# Data brief: outward shift of the neighbours, gap between filled and empty levels and maximum shift of a host atom of point defects in crystals that contain cadmium

The table lists the outward shift of the neighbours, gap between filled and empty levels and maximum shift of a host atom of 14 point defects in crystals that contain cadmium, calculated with PBEsol in VASP 6.6.1.

\begin{tabular}{lrrrrr}
\hline
crystal & crystal structure & defect & mean outward shift of neighbours (Å) & gap between filled and empty levels (eV) & max. shift of a host atom (Å) \\
\hline
MgCd4Te2Se3 & Cm & Te vacancy (next to 4 Cd), cell of 29 atoms & -0.4 & 1.25 & 0.857 \\
Zn2Cd2SeS3 & Pm & S vacancy (site 1 of 3), cell of 31 atoms & -0.3 & 1.74 & 0.625 \\
CdHg5Te6 & P31m & Hg vacancy (site 1 of 2), cell of 35 atoms & -0.3 & 0.00 & 0.318 \\
Cd4Te3Se & P3m1 & Cd vacancy (site 4 of 4), cell of 31 atoms & -0.3 & 0.00 & 0.334 \\
HgCdTe2 & R3m & Cd vacancy (site 2 of 2), cell of 31 atoms & -0.3 & 0.00 & 0.382 \\
Zn2CdO3 & P3m1 & O vacancy (site 3 of 6), cell of 35 atoms & -0.2 & 0.12 & 0.302 \\
Lu4CdNi & F-43m & Lu vacancy (next to 3 Ni), cell of 23 atoms & -0.1 & 0.00 & 0.158 \\
Na2CdSn & P6\_3/mmc & Cd-on-Na antisite, cell of 32 atoms & -0.1 & 0.00 & 0.215 \\
CdZnS2 & R3m & S vacancy (next to 4 Zn), cell of 31 atoms & -0.1 & 1.27 & 0.657 \\
MgCdSe2 & I-42d & Mg-on-Cd antisite, cell of 32 atoms & -0.1 & 1.58 & 0.060 \\
Zn2CdHgS4 & P3m1 & Zn vacancy (site 1 of 2), +2.4\% biaxial strain in the (0001) plane, cell of 31 atoms & 0.0 & 0.00 & 0.247 \\
CdHgTeS & P3m1 & Cd-on-Te antisite, +0.8\% biaxial strain in the (0001) plane, cell of 36 atoms & 0.1 & 0.02 & 0.191 \\
MgZnCdO3 & Imm2 & Cd vacancy, cell of 29 atoms & 0.1 & 0.00 & 0.129 \\
Mg2ZnCdO4 & R-3m & Zn vacancy, cell of 31 atoms & 0.1 & 0.00 & 0.113 \\
\hline
\end{tabular}

As a tendency, a larger maximum shift of a host atom goes with a smaller outward shift of the neighbours. Compare the S vacancy in CdZnS2 with the Hg vacancy in CdHg5Te6: the maximum shift of a host atom is 0.657 Å against 0.318 Å, so larger for the S vacancy in CdZnS2, while the outward shift of the neighbours of the S vacancy in CdZnS2 is larger, -0.1 Å against -0.3 Å. Of all the entries, the Te vacancy in MgCd4Te2Se3 has the largest maximum shift of a host atom, at 0.857 Å. The smallest maximum shift of a host atom, 0.060 Å, is found for the Mg-on-Cd antisite in MgCdSe2.